### Memo on lattice parameter a and bulk modulus of crystals of space group Pm-3m that contain boron

For 11 crystals of space group Pm-3m that contain boron I calculated the lattice parameter a and bulk modulus with PBEsol in Quantum ESPRESSO. The results are in the table that follows.

| crystal | a (Å) | bulk modulus (GPa) |
|---|---|---|
| Mg3PbB | 4.6297 | 54 |
| Sc3TlB | 4.6295 | 82 |
| Sc3InB | 4.6342 | 82 |
| Sc3PbB | 4.6256 | 85 |
| Ti3AlB | 4.2302 | 138 |
| SrB6 | 4.1726 | 152 |
| BaB6 | 4.2433 | 152 |
| CaB6 | 4.1307 | 153 |
| MgNi3B | 3.8185 | 167 |
| YB6 | 4.0795 | 177 |
| AlFe3B | 3.7727 | 207 |

Of all entries, AlFe3B shows the highest bulk modulus (207 GPa), while Mg3PbB shows the lowest bulk modulus (54 GPa). Sorting the table by lattice parameter a puts most crystals in roughly the reverse order by bulk modulus, so a larger lattice parameter a usually means a lower bulk modulus.

Not every crystal fits. Compared with Mg3PbB, Sc3InB has a larger lattice parameter a (4.6342 Å versus 4.6297 Å) but a higher bulk modulus (82 GPa versus 54 GPa). Taking only the 3 crystals that contain scandium, I get a mean bulk modulus of 83 GPa, compared with 150 GPa for all other entries.